The 15 crystals that contain oxygen in the table below are compared by their density, birefringence and electronic permittivity, which were computed with VASP at the PBE level.

| crystal | density (g/cm³) | birefringence, extraordinary less ordinary index | electronic relative permittivity |
|---|---|---|---|
| HfPbO3 (cubic perovskite) | 10.057 | 0.0000 | 6.56 |
| HfPbO3 (P4mm) | 9.924 | -0.0747 | 5.97 |
| LuAlO3 (R-3c) | 8.264 | -0.0423 | 4.07 |
| Ta2Zn2O7 (Fd-3m) | 7.361 | 0.0000 | 6.00 |
| La2YScO6 (P3m1) | 5.800 | -0.0386 | 4.87 |
| MgSnO3 (R32) | 5.437 | 0.0197 | 4.02 |
| LaTiSbO6 (P312) | 5.355 | -0.1986 | 4.62 |
| ZrTiO4 (I4_1md) | 4.733 | 0.1876 | 6.36 |
| Mg2SnO4 (spinel) | 4.721 | 0.0000 | 3.87 |
| Ca2TiSnO6 (P4/mmm) | 4.513 | 0.0454 | 4.97 |
| Mg2ZrO4 (spinel) | 4.105 | 0.0000 | 3.63 |
| BAsO4 (I-4) | 3.438 | 0.0257 | 3.06 |
| K3CrAgSeO8 (P3m1) | 3.370 | -0.0500 | 3.27 |
| NaO (P-62m) | 2.524 | 0.1386 | 2.48 |
| TiSi3O8 (P3) | 2.002 | 0.0032 | 2.40 |

Of all the crystals in the table, HfPbO3 (cubic perovskite) has the highest electronic permittivity at 6.56, while TiSi3O8 has the lowest electronic permittivity at 2.40. Crystals with a higher density tend to have a higher electronic permittivity as well, although this is a general tendency and not a strict rule. One exception can be seen when comparing LuAlO3 with ZrTiO4. Although LuAlO3 has the higher density (8.264 g/cm³ against 4.733 g/cm³), its electronic permittivity of 4.07 is lower than that of ZrTiO4, which is 6.36.